Computed distance to the site's neighbours and change in volume per atom, point defects in crystals that contain silicon

Below are 9 point defects in crystals that contain silicon with their distance to the site's neighbours and change in volume per atom, all calculated with MACE-MPA-0 using MACE.

```
crystal   crystal structure                      defect  mean distance to neighbours (Å)  change in volume (%)
TiSi2                  Cmcm  Zr-doped, cell of 30 atoms                           2.7357                   1.8
HfTiSi4                F222  Nb-doped, cell of 36 atoms                           2.7075                  -0.7
NiPt3Si4                 Pm                    8.33% Ga                           2.6462                   0.5
Co3IrSi4                 R3                    12.5% Ge                           2.6369                   1.6
TiCoSi                P-62m                    11.1% Ge                           2.5400                   0.8
NiSi                  P2_13  Ga-doped, cell of 32 atoms                           2.4712                   0.8
VNiSi          half-Heusler  Ta-doped, cell of 24 atoms                           2.4133                   1.4
Si3SnO8                C2/m   B-doped, cell of 36 atoms                           2.0263                   3.8
NbSi5C6                P3m1   B-doped, cell of 48 atoms                           1.9285                   0.7
```

Across this table, distance to the site's neighbours and change in volume per atom vary without a clear connection.